## Point defects in crystals that contain germanium: distance to the site's neighbours and change in volume per atom

Table contents: distance to the site's neighbours and change in volume per atom of 13 point defects in crystals that contain germanium, from PBEsol calculations performed with Quantum ESPRESSO.

```
crystal      crystal structure                                               defect  mean distance to neighbours (Å)  change in volume (%)
LaIrGe3                   I4mm                                             6.67% Si                           2.5196                  -0.6
Si3GeC2                 C222_1                            B-doped, cell of 24 atoms                           2.0093                   1.4
AlGeP                     P3m1                           Pb-doped, cell of 24 atoms                           2.6049                   2.6
GeO2                    rutile                                               25% In                           2.0821                  10.1
SiGe7                      R3m                                             14.3% As                           2.4524                   2.3
WSiGe                     I4mm                                               20% Ta                           2.6781                   1.4
Si3Ge2C                   P3m1  16.7% Ga, +2.25% biaxial strain in the (0001) plane                           2.2835                   1.8
Ni3IrSi2Ge2                 Pm                                             12.5% As                           2.4576                   0.7
Ge2SiN4                    R3m                                              6.25% C                           1.9594                   1.0
Fe3Ge               Cu3Au type                                               25% As                           2.5440                   0.3
SiGe2C                     R3m                                               25% Ga                           2.2358                   2.2
Si5Ge                     P2/m                            N-doped, cell of 24 atoms                           2.0475                  -5.3
TiGeO4                    Cmmm                                               25% In                           2.1070                   4.3
```

The distance to the site's neighbours ranges from 1.9594 Å for Ge2SiN4 with 6.25% C to 2.6781 Å for WSiGe with 20% Ta. Distance to the site's neighbours varies independently of change in volume per atom across the listed crystals, as far as the table shows.